### Crystals that contain cadmium: shear modulus, mean nearest-neighbour distance and band gap

We calculated the shear modulus, mean nearest-neighbour distance and band gap of 9 crystals that contain cadmium. The method was PBEsol, and the program was VASP.

| crystal | shear modulus (GPa) | mean nearest-neighbour distance (Å) | band gap (eV) |
|---|---|---|---|
| Sc2CdO4 (spinel) | 57 | 2.12 | 2.8 |
| MgCd2C3N6 (C2/m) | 26 | 1.50 | 2.4 |
| MgZnCdS3 (C222_1) | 22 | 2.40 | 2.0 |
| Zn3CdTe3Se (P3m1) | 20 | 2.61 | 0.2 |
| CdPbTe2 (R-3m) | 20 | 3.07 | 0.0 |
| MgZnCd2S4 (Pm) | 20 | 2.41 | 1.6 |
| CdPb2Te3 (P-3m1) | 19 | 3.12 | 0.0 |
| CdAg2SiS4 (I-42m) | 18 | 2.28 | 0.9 |
| Zn3Cd2Te2S3 (R3m) | 17 | 2.44 | 0.0 |

The shear modulus of Sc2CdO4 is the highest in this set, at 57 GPa. At the other end, Zn3Cd2Te2S3 has a shear modulus of 17 GPa. There is a tendency for band gap and shear modulus to move in the same direction. Crystals with a larger band gap mostly show a higher shear modulus. Compare CdAg2SiS4 with CdPbTe2. The band gap is 0.9 eV for CdAg2SiS4 and 0.0 eV for CdPbTe2. The shear modulus, however, is 18 GPa for CdAg2SiS4 and 20 GPa for CdPbTe2, so that of CdAg2SiS4 is lower.

Measured band gaps are usually larger than those obtained with PBEsol.